### Reading a table of point defects in crystals that contain nitrogen: maximum atomic spin moment and maximum gap near the Fermi level

The table below lists the maximum atomic spin moment and maximum gap near the Fermi level of 16 point defects in crystals that contain nitrogen, all calculated with HSE06@PBE in GPAW. It should be borne in mind that the atomic positions and cell shapes come from a prior relaxation with r2SCAN.

| crystal | crystal structure | defect | max. spin moment of an atom (μB) | max. gap near the Fermi level (eV) |
|---|---|---|---|---|
| AlN | wurtzite | 6.25% C | 0.177 | 3.629 |
| BN | – | N vacancy, sheet, cell of 31 atoms | 0.043 | 3.453 |
| ZnH8Br2N4 | C2/m | N-on-Br antisite, cell of 30 atoms | 0.635 | 3.246 |
| NaNO3 | R-3c | 8.33% F | 0.189 | 2.790 |
| Zn4Si3GeN8 | P1 | C-doped, cell of 32 atoms | 0.183 | 2.397 |
| Al2GaN3 | Cm | Al vacancy (site 4 of 4), cell of 35 atoms | 0.247 | 2.316 |
| Al5InN6 | Cm | C-doped, cell of 36 atoms | 0.182 | 2.277 |
| Hf2N2O | I4/mmm | N interstitial, cell of 26 atoms | 0.212 | 2.000 |
| AlGaB2N4 | Amm2 | N vacancy (next to 2 Al and 2 B), cell of 31 atoms | 0.062 | 1.986 |
| AlBN2 | Pmc2_1 | N vacancy (next to 2 Al and 2 B), cell of 63 atoms | 0.049 | 1.983 |
| Ta3NbN4O4 | Cm | 12.5% C | 0.167 | 1.770 |
| Al2GaInN4 | Pm | Al vacancy (site 2 of 2), cell of 31 atoms | 0.228 | 1.386 |
| Al3InN4 | Pm | 6.25% C | 0.176 | 1.372 |
| Al3Ga2InN6 | Cm | C-doped, cell of 36 atoms | 0.179 | 1.309 |
| Li4HN | I4_1/a | Si-doped, cell of 60 atoms | 0.184 | 1.030 |
| Al4PN3 | Pm | Si-doped, cell of 32 atoms | 0.178 | 0.842 |

The largest maximum atomic spin moment in the table belongs to the N-on-Br antisite in ZnH8Br2N4, at 0.635 μB, and the smallest to the N vacancy in BN, at 0.043 μB. Setting the maximum atomic spin moment against the maximum gap near the Fermi level, we find no consistent pattern in these crystals. C-doped Zn4Si3GeN8 and Si-doped Li4HN have almost the same maximum atomic spin moment, 0.183 μB and 0.184 μB, but clearly different maximum gaps near the Fermi level: 2.397 eV and 1.030 eV.